A table of crystals that contain nitrogen with volume per atom, Poisson's ratio and longitudinal speed of sound

The volume per atom, Poisson's ratio and longitudinal speed of sound below are computed values. We got them with PET-OMat-S in UPET, for 12 crystals that contain nitrogen. The mean atomic mass is here for reference. It's fixed by the formula, not computed.

```
crystal            volume per atom (Å³)  mean atomic mass (u)  Poisson's ratio  longitudinal speed of sound (km/s)
HfW2SnN4O4 (Cm)                    14.2                 65.41             0.35                               5.989
Y3Al5N8 (Cm)                       13.3                 32.11             0.33                               7.294
ZrNb4N5 (C2/m)                     11.3                 53.29             0.32                               7.210
Al2GaIn3N6 (Cm)                    13.5                 46.02             0.27                               6.630
Zr2HfN3 (P-3m1)                    12.0                 67.16             0.27                               6.685
TaNb3P3N (Pm)                      14.9                 70.82             0.26                               6.784
Ti8CN7 (Cmmm)                       9.7                 30.81             0.25                               9.661
Zr2CrMo5N8 (P2/m)                  10.4                 51.64             0.25                               7.887
VCrMo4N6 (P3m1)                     9.6                 47.56             0.23                               8.476
Ti7C3N4 (I4mm)                      9.9                 30.51             0.22                               9.735
ScZrN2 (Pmmn)                      11.8                 41.05             0.21                               8.500
B2PN (P-4m2)                        8.8                 16.65             0.16                              12.415
```

The volume per atom and the longitudinal speed of sound mostly pull in opposite directions. The crystals with the larger volume per atom tend to have the lower longitudinal speed of sound. Here's an exception. The volume per atom of TaNb3P3N, 14.9 Å³, is larger than the 13.5 Å³ of Al2GaIn3N6. Even so, the longitudinal speed of sound of TaNb3P3N is higher: 6.784 km/s, where Al2GaIn3N6 has 6.630 km/s. The volume per atom runs from 8.8 Å³ for B2PN up to 14.9 Å³ for TaNb3P3N.